The table lists the density of states near the Fermi level and work function of 6 films that contain silicon. All values were calculated with HISS in the unnamed plane-wave code. Before these calculations, the structures were relaxed with r2SCAN.

| crystal | crystal structure | film | DOS within 0.2 eV of the Fermi level (states/eV per atom) | work function (eV) |
|---|---|---|---|---|
| Zr3Ti3SiGe2(10-10) | P-62m | 6.1 Å | 0.78 | 3.537 |
| Hf2Si(100) | I4/mcm | 9.8 Å | 0.47 | 2.765 |
| VSi2(11-20) | P6_222 | 5.3 Å | 0.27 | 4.391 |
| TiRu2Si(110) | Heusler | 10.5 Å | 0.24 | 4.228 |
| FeSi(110) | CsCl type | 9.7 Å | 0.18 | 4.809 |
| NbWSi2C4(11-20) | P3m1 | 4.7 Å | 0.13 | 4.300 |

The density of states near the Fermi level of Zr3Ti3SiGe2(10-10) is 0.78 states/eV per atom, the highest in the table. The density of states near the Fermi level of NbWSi2C4(11-20) is 0.13 states/eV per atom, the lowest. In most cases, a larger work function goes with a lower density of states near the Fermi level. The tendency fails for Zr3Ti3SiGe2(10-10) and Hf2Si(100). Of the two, Zr3Ti3SiGe2(10-10) has the larger work function, with 3.537 eV against 2.765 eV. But the density of states near the Fermi level of Zr3Ti3SiGe2(10-10) is higher: 0.78 states/eV per atom against 0.47 states/eV per atom.